# Calculated longitudinal speed of sound and Debye temperature for crystals of space group Cm that contain phosphorus

12 crystals of space group Cm that contain phosphorus with their longitudinal speed of sound and Debye temperature, calculated with GFN1-xTB in tblite 0.8.0.

```
crystal        longitudinal speed of sound (km/s)  elastic Debye temperature (K)
Ga2AsP                                       4.93                         318.84
Al3Ga2InP6                                   6.06                         392.02
Ga3In3AsP5                                   4.92                         294.36
Al5GaAs2P4                                   6.13                         403.60
AlB5P6                                       9.73                         810.01
Ga4SbAs2P                                    4.48                         278.49
Al3GaIn2P6                                   5.78                         362.85
AlB3P2N2                                     9.88                         853.17
AlGaIn2P4                                    5.39                         330.05
Al2Ga2InP5                                   5.92                         383.24
Al4GaIn3As2P6                                5.23                         312.37
AlInP2                                       5.55                         338.40
```

Debye temperature ranges from 278.49 K for Ga4SbAs2P to 853.17 K for AlB3P2N2. On the whole, the higher the longitudinal speed of sound, the higher the Debye temperature. Against the trend, Al4GaIn3As2P6 has a higher longitudinal speed of sound than Ga2AsP, 5.23 km/s against 4.93 km/s, while its Debye temperature of 312.37 K is lower than the 318.84 K of Ga2AsP. 9 crystals contain gallium. Their mean Debye temperature is 341.76 K, that of the others 667.19 K.